Band gap, formation energy and mean nearest-neighbour distance of crystals that contain silicon

Calculated values of band gap, formation energy and mean nearest-neighbour distance are given for 12 crystals that contain silicon. The calculations used PBE+D3(BJ) in CP2K.

| crystal | structure | band gap (eV) | formation energy (eV/atom) | mean nearest-neighbour distance (Å) |
|---|---|---|---|---|
| Si4GeC3 | Amm2 | 0.00 | 0.17 | 1.950 |
| Si3GeC2 | P3m1 | 0.00 | 0.19 | 1.971 |
| GaSiGeO6 | P2 | 0.00 | -1.66 | 1.683 |
| Si2Sn | Cm | 0.24 | 0.15 | 2.425 |
| SiPbN2 | R3m | 0.95 | -0.18 | 1.886 |
| SnSiO4 | I4_1md | 2.06 | -1.98 | 1.818 |
| SnSiO4 | P2 | 2.10 | -1.93 | 1.728 |
| ZnSiO3 | C2/m | 2.79 | -2.10 | 1.770 |
| MgSiN2 | I-42d | 3.66 | -1.26 | 1.840 |
| LiSiNO | Pca2_1 | 5.66 | -1.97 | 1.717 |
| SiO2 | P1 | 5.71 | -2.69 | 1.623 |
| SiO2 | P6_422 | 6.26 | -2.72 | 1.619 |

The formation energy of Si3GeC2 is the highest in the table, at 0.19 eV/atom, and that of SiO2 (P6_422) the lowest, at -2.72 eV/atom. On the whole, the mean nearest-neighbour distance rises with the formation energy.

GaSiGeO6 and SnSiO4 (I4_1md) run against this: GaSiGeO6 has the higher formation energy (-1.66 eV/atom against -1.98 eV/atom), yet its mean nearest-neighbour distance is smaller, 1.683 Å against 1.818 Å. Crystals that contain oxygen (7 in the table) average -2.15 eV/atom in formation energy, and the rest -0.19 eV/atom.

PBE+D3(BJ) tends to give band gaps below the measured values.